**Calculated band gap, effective electron mass and effective hole mass for a set of crystals that contain arsenic**

Here are the calculated band gap, effective electron mass and effective hole mass for 8 crystals that contain arsenic, obtained with GLLB-SC in GPAW. These values rest on structures relaxed with HSE06.

| crystal | structure | band gap (eV) | electron mass (mₑ) | hole mass (mₑ) |
|---|---|---|---|---|
| Cd2Si2Sb3As | C2 | 0.635 | 0.05 | 0.090 |
| CdSiSbAs | I2_12_12_1 | 0.600 | 0.05 | 0.102 |
| ZnSnAsP | I2_12_12_1 | 0.869 | 0.05 | 0.118 |
| CdSiAs2 | I-42d | 1.319 | 0.07 | 0.162 |
| MgGeAs2 | I-42d | 1.630 | 0.11 | 0.215 |
| SrCa2AsN | P4/mmm | 1.754 | 0.24 | 0.355 |
| B8SbAsP6 | Amm2 | 1.534 | 0.31 | 0.282 |
| GaBAsP | R3m | 1.189 | 0.31 | 0.227 |

As a tendency, a larger effective hole mass goes with a larger band gap. An exception is CdSiSbAs: its effective hole mass is larger than that of Cd2Si2Sb3As (0.102 mₑ against 0.090 mₑ), yet its band gap is smaller (0.600 eV against 0.635 eV). Of the crystals, 3 contain cadmium. Their mean band gap is 0.851 eV, that of the others 1.395 eV.